## Calculated formation energies for crystals that contain tellurium

The values in the table were obtained from rev-vdW-DF2 calculations in Quantum ESPRESSO and cover the formation energies of 12 crystals that contain tellurium. The mean atomic mass in the table was not a result of the calculations but followed from the formula of each crystal.

| crystal | formation energy (eV/atom) | mean atomic mass (u) |
|---|---|---|
| Nb4TeSe4S3 (Cm) | -0.9342 | 76 |
| As4Te3S3 (Cm) | -0.0787 | 78 |
| GaInGe2Te5 (R3m) | -0.1685 | 108 |
| PdPtTeSe3 (Pc) | -0.2286 | 111 |
| V2WMoTe8 (Pmm2) | -0.1795 | 117 |
| HgTe2C (R3m) | 0.8934 | 117 |
| W2MoSnTe4Se4 (Cm) | -0.1538 | 117 |
| In4GeTe7 (P-3m1) | -0.2241 | 119 |
| SnTe (P6_3/mmc) | -0.1293 | 123 |
| TiPt4Te6Se4 (P3m1) | -0.3974 | 127 |
| TlGeTe3 (P-31m) | -0.0291 | 132 |
| Bi2TeSe2 (R-3m) | -0.3034 | 141 |

HgTe2C gave the highest formation energy of all the crystals listed (0.8934 eV/atom), and Nb4TeSe4S3 gave the lowest formation energy (-0.9342 eV/atom). In this table, the mean atomic mass and the formation energy showed no clear relation. Averaged over the 5 crystals that contain selenium, the formation energy was -0.4035 eV/atom. For the other crystals, the mean was 0.0120 eV/atom.